We calculated maximum shift of a host atom and defect formation energy for 9 point defects in crystals that contain hafnium with PET-OMat-S, using UPET. The table gives the results.

| crystal | crystal structure | defect | max. shift of a host atom (Å) | defect formation energy (eV) |
|---|---|---|---|---|
| Ba2ZrHfO6 | Fm-3m | Zr-on-Hf antisite, cell of 40 atoms | 0.012 | 0.45 |
| ZrHfC2 | P4/mmm | Zr-on-Hf antisite, cell of 32 atoms | 0.014 | 0.17 |
| Hf3TiC4 | Pmmm | Ti-on-Hf antisite (site 2 of 2), cell of 32 atoms | 0.042 | 0.45 |
| Zr2Hf3N5 | R-3m | Hf-on-Zr antisite, cell of 30 atoms | 0.045 | 0.01 |
| HfTiW4 | F-43m | Hf-on-W antisite, cell of 24 atoms | 0.049 | 0.97 |
| HfTiN2 | P4/mmm | N vacancy (next to 4 Hf and 2 Ti), cell of 31 atoms | 0.056 | 3.54 |
| Hf2NiPtGe2 | P-4m2 | Pt-on-Hf antisite, cell of 24 atoms | 0.108 | 3.08 |
| ZrHf2TiO8 | I-4 | H interstitial, cell of 25 atoms | 0.299 | 1.77 |
| HfZn2 | cubic Laves | B interstitial, cell of 25 atoms | 0.633 | 1.41 |

The maximum shift of a host atom is largest for the B interstitial in HfZn2, at 0.633 Å, and smallest for the Zr-on-Hf antisite in Ba2ZrHfO6, at 0.012 Å. Where the maximum shift of a host atom is larger, the defect formation energy is mostly higher as well. An exception: the maximum shift of a host atom of the B interstitial in HfZn2 is larger than that of the N vacancy in HfTiN2 (0.633 Å against 0.056 Å), whereas its defect formation energy is lower (1.41 eV against 3.54 eV). Only neutral defects are considered. Atoms are exchanged with the pure elements.